Maximum shift of a host atom and defect formation energy computed for zirconium interstitials

Calculations with PET-OMat-S in UPET were carried out for 10 zirconium interstitials, and the resulting maximum shift of a host atom and defect formation energy are tabulated below.

| crystal | crystal structure | defect | max. shift of a host atom (Å) | defect formation energy (eV) |
|---|---|---|---|---|
| Zr4HfC2N3 | Cm | Zr interstitial, cell of 31 atoms | 1.32 | 10.50 |
| ZrSi | Cmcm | Zr interstitial, cell of 25 atoms | 2.06 | 8.49 |
| ZrTiSeC | R3m | Zr interstitial, cell of 29 atoms | 0.79 | 5.71 |
| Zr2PtIr3Si4 | P-4m2 | Zr interstitial, cell of 31 atoms | 1.06 | 4.51 |
| ZrTiSi2 | Pmn2_1 | Zr interstitial, cell of 33 atoms | 3.49 | 4.29 |
| ZrHfO4 | P-4m2 | Zr interstitial, cell of 25 atoms | 0.19 | 3.86 |
| Zr | hcp | Zr interstitial, cell of 37 atoms | 0.43 | 3.54 |
| ZrO2 | P4_2/nmc | Zr interstitial, cell of 25 atoms | 0.19 | 3.45 |
| Zr3HfO8 | I-42m | Zr interstitial, cell of 25 atoms | 0.31 | 3.16 |
| Zr4O | R-3 | Zr interstitial, cell of 31 atoms | 0.66 | 2.76 |

- Crystals with a higher defect formation energy tend to have a larger maximum shift of a host atom as well.
- An exception is the Zr interstitial in ZrHfO4: its defect formation energy is higher than that of the Zr interstitial in Zr4O (3.86 eV against 2.76 eV), yet its maximum shift of a host atom is smaller (0.19 Å against 0.66 Å).
- Crystals that contain silicon, 3 in number, have a mean maximum shift of a host atom of 2.20 Å. For the others the mean is 0.56 Å.

All defects are taken as neutral. Their energies are given for atoms exchanged with the pure elements.